**Calculated distance to the site's neighbours, density of states near the Fermi level and change in volume per atom: point defects in crystals that contain silicon**

For each of 14 point defects in crystals that contain silicon, the table gives distance to the site's neighbours, density of states near the Fermi level and change in volume per atom. These are r2SCAN results obtained with the unnamed code.

```
crystal     crystal structure                      defect  mean distance to neighbours (Å)  DOS within 0.4 eV of the Fermi level (states/eV per atom)  change in volume (%)
Hf3Co2Si3                Cmcm                    16.7% Ti                           2.9980                                                        0.7                -1.532
Nb5Si3               P6_3/mcm                       5% Hf                           2.6911                                                        0.7                 0.615
CoNi3MoSi7                R3m  Sn-doped, cell of 36 atoms                           2.4726                                                        0.4                 2.364
HfTi3Si3Ge                 Pm  Mo-doped, cell of 32 atoms                           2.6647                                                        0.4                -0.400
CoSi2                fluorite  Fe-doped, cell of 24 atoms                           2.2980                                                        0.4                 0.220
TiSiGe                   Fdd2                    8.33% Zr                           2.7914                                                        0.3                 1.475
NbWSi2C4                 P3m1   B-doped, cell of 32 atoms                           2.0947                                                        0.3                 0.911
Ni3PdSi4                   Pm                    8.33% Zn                           2.5946                                                        0.3                 1.632
PtSi                     Pnma                    6.25% Cu                           2.6296                                                        0.2                -0.663
Pd2Si                   P-62m  Au-doped, cell of 27 atoms                           2.5170                                                        0.2                 0.778
SiSn2Pb                P2_1/m  Ga-doped, cell of 32 atoms                           2.6101                                                        0.2                -2.066
SiGe6Sn                   R3m  Al-doped, cell of 32 atoms                           2.4577                                                        0.1                 0.210
Si3C                     Imm2                     1.85% B                           1.7297                                                        0.1                -1.352
SiGe2Sn                Pmn2_1  In-doped, cell of 32 atoms                           2.6103                                                        0.1                -0.170
```

Sn-doped CoNi3MoSi7 has the largest change in volume per atom in the table (2.364 %), Ga-doped SiSn2Pb the smallest (-2.066 %). Change in volume per atom and density of states near the Fermi level show no clear relation in this table.